Table of densities for crystals of four elements

For 10 crystals of four elements, the table gives the densities as calculated with r2SCAN. The calculations were run in VASP. The mean atomic mass is taken from the formula of each crystal and does not come from the calculations.

| crystal | density (g/cm³) | mean atomic mass (u) |
|---|---|---|
| Ba2TiSi2O8 (P4bm) | 4.410 | 39 |
| Nb3AlPtMo3 (R3) | 10.053 | 99 |
| TiTaNb2Ni8 (R3m) | 9.728 | 74 |
| NaHf2BiO6 (P4/mmm) | 8.443 | 68 |
| Bi4TeSO4 (Cmmm) | 9.171 | 106 |
| Ba2YBiO6 (Fm-3m) | 6.957 | 67 |
| Y2GaInN4 (P-42m) | 5.517 | 52 |
| BeGeTeC (I2_12_12_1) | 5.449 | 55 |
| Ti2Al9NiPt3 (R3) | 6.608 | 66 |
| CdPbSeS (Pmm2) | 5.567 | 108 |

Across most of the table, the crystals with a higher mean atomic mass are also the ones with a higher density. One exception is CdPbSeS compared with TiTaNb2Ni8: its mean atomic mass is higher, 108 u against 74 u, but its density of 5.567 g/cm³ is lower than the 9.728 g/cm³ of TiTaNb2Ni8. Although the atoms of CdPbSeS are heavier, it is the less dense of the two, because they take up more room: the volume per atom is 32.1 Å³ against 12.6 Å³ for TiTaNb2Ni8. Density is the mean atomic mass divided by the volume per atom, so this larger volume accounts for the result. Looking at the density column, Nb3AlPtMo3 comes out on top with 10.053 g/cm³ and Ba2TiSi2O8 at the bottom with 4.410 g/cm³. It should be kept in mind that some of these crystals exist only on paper, and calculations of this kind cannot show whether all of them can be made.